This table gives calculated change in volume per atom and distance to the site's neighbours for 8 point defects in crystals that contain niobium. The calculations used PBE and were run in CP2K 2026.2.

| crystal | crystal structure | defect | change in volume (%) | mean distance to neighbours (Å) |
|---|---|---|---|---|
| NbCrN | P4/nmm | Mo-doped, cell of 24 atoms | 1.5 | 2.141 |
| Nb2C | CdI2 type | 11.1% N | −0.3 | 2.192 |
| TaNb3N4 | Fmm2 | 8.33% B | 1.2 | 2.248 |
| Hf4Nb2CN5 | P-3m1 | 20% O | 0.4 | 2.304 |
| TaNbC | P2/m | 12.5% Cl, +1% biaxial strain in the (001) plane | 1.8 | 2.372 |
| TaNb5N6 | R32 | 5% Bi | 1.9 | 2.463 |
| TaNb4N5 | Amm2 | 20% F | 20.6 | 2.607 |
| NbAs2 | C2/m | 12.5% Si | −1.2 | 2.678 |

No clear relation between the change in volume per atom and the distance to the site's neighbours is apparent in this table. Values of the distance to the site's neighbours extend from 2.678 Å in the case of NbAs2 with 12.5% Si to 2.141 Å in the case of Mo-doped NbCrN.